### Calculated outward shift of the neighbours, density of states near the Fermi level, defect formation energy and maximum shift of a host atom of tantalum vacancies in crystals that contain carbon

This table covers 10 tantalum vacancies in crystals that contain carbon. For each crystal it gives the outward shift of the neighbours, density of states near the Fermi level, defect formation energy and maximum shift of a host atom. The values come from calculations with r2SCAN in the unnamed code.

| crystal | crystal structure | defect | mean outward shift of neighbours (Å) | DOS within 0.4 eV of the Fermi level (states/eV per atom) | defect formation energy (eV) | max. shift of a host atom (Å) |
|---|---|---|---|---|---|---|
| Ta2CN | P3m1 | Ta vacancy (next to 3 C and 1 N), cell of 35 atoms | 0.20 | 0.4 | 3.187 | 0.6 |
| Ta4GeC3 | P-43m | Ta vacancy, cell of 63 atoms | 0.19 | 0.4 | 3.884 | 0.4 |
| ZrTaC2 | R-3m | Ta vacancy, cell of 27 atoms | 0.12 | 0.2 | 6.424 | 0.1 |
| HfTa2C3 | Immm | Ta vacancy, cell of 29 atoms | 0.10 | 0.2 | 4.959 | 0.1 |
| TaSi2C3 | P3m1 | Ta vacancy (site 1 of 2), cell of 47 atoms | 0.09 | 0.2 | 3.771 | 0.2 |
| ZrTa4C5 | C2/m | Ta vacancy (site 1 of 2), cell of 29 atoms | 0.09 | 0.2 | 4.527 | 0.1 |
| Ta5NbC3 | Cm | Ta vacancy (site 2 of 5), cell of 35 atoms | 0.06 | 0.4 | 5.535 | 0.1 |
| TaNb2C3 | P2/m | Ta vacancy, cell of 23 atoms | 0.06 | 0.3 | 4.645 | 0.1 |
| Ta3Nb2C5 | R-3m | Ta vacancy (site 1 of 2), cell of 39 atoms | 0.05 | 0.3 | 4.190 | 0.1 |
| TaNb3C3 | R3m | Ta vacancy, +1.5% biaxial strain in the (0001) plane, cell of 27 atoms | 0.01 | 0.5 | 4.558 | 0.1 |

No crystal in the table has a defect formation energy above that of the Ta vacancy in ZrTaC2, which is 6.424 eV. No crystal has one below that of the Ta vacancy in Ta2CN, which is 3.187 eV. Crystals with a larger maximum shift of a host atom mostly have a lower defect formation energy. Compare the Ta vacancy in Ta4GeC3 with the Ta vacancy in TaSi2C3. The Ta vacancy in Ta4GeC3 has a maximum shift of a host atom of 0.4 Å, the Ta vacancy in TaSi2C3 one of 0.2 Å. Still, the Ta vacancy in Ta4GeC3 has a higher defect formation energy, with 3.884 eV against 3.771 eV. Defects are treated as neutral. The reference for exchanged atoms is the pure elements.